# Calculated density and mean nearest-neighbour distance of crystals that contain oxygen

Listed below are 11 crystals that contain oxygen, each with its density and mean nearest-neighbour distance as calculated with MACE-MPA-0+D3(BJ) in MACE 0.3.16.

```
crystal             density (g/cm³)  mean nearest-neighbour distance (Å)
SrSc2HfO6 (P4/mmm)            5.930                                2.129
Y2MgZrO6 (P2_1/c)             5.245                                2.109
SrCaO2 (R-3m)                 4.312                                2.463
ScPb2SbO6 (Imm2)              8.193                                2.101
Ba2Ta2O7 (Fd-3m)              7.457                                2.136
YNbO4 (P-4m2)                 5.893                                2.145
LuNbO4 (P-4m2)                8.304                                2.109
SnSiO4 (I4_1md)               5.757                                1.814
SnO (Pmn2_1)                  5.904                                2.154
Li4Sn2S5O (Cm)                3.129                                2.240
MgGeO3 (P4mm)                 4.280                                1.863
```

Of the crystals listed, LuNbO4 has the highest density, 8.304 g/cm³, and Li4Sn2S5O the lowest, 3.129 g/cm³. Across these crystals, the density does not follow the mean nearest-neighbour distance in any evident way. Despite almost equal mean nearest-neighbour distances, 2.109 Å for Y2MgZrO6 and 2.101 Å for ScPb2SbO6, the two differ clearly in density: 5.245 g/cm³ against 8.193 g/cm³.

As with any calculations of this type, they do not establish that all of these crystals can be made, and some exist only on paper.